Crystals that contain lead: minimum direct gaps

The table lists the minimum direct gaps of 8 crystals that contain lead, calculated with AM05 in ABINIT 10.8.3. Before these calculations, all structures had been relaxed with r2SCAN. The mean atomic mass is not a calculated result but follows from the formula.

| crystal | structure | minimum direct gap (eV) | mean atomic mass (u) |
|---|---|---|---|
| Pb3Te2Se | P-3m1 | 0.6 | 159.3 |
| Cs2PbSe3 | C2/m | 1.1 | 118.3 |
| CsPbBr3 | Pnma | 3.0 | 116.0 |
| RbPbBr3 | Pnma | 2.9 | 106.5 |
| HfTiPb3O7 | I4mm | 1.8 | 80.0 |
| Ag2SnPbO4 | P-6m2 | 0.4 | 75.7 |
| HfTiPb2O6 | Amm2 | 2.8 | 73.7 |
| ZrTiPb2O6 | I4mm | 2.6 | 64.9 |

At 3.0 eV, the minimum direct gap of CsPbBr3 is the largest in the table. The smallest is that of Ag2SnPbO4, at 0.4 eV. The minimum direct gap and the mean atomic mass show no clear relation in this table.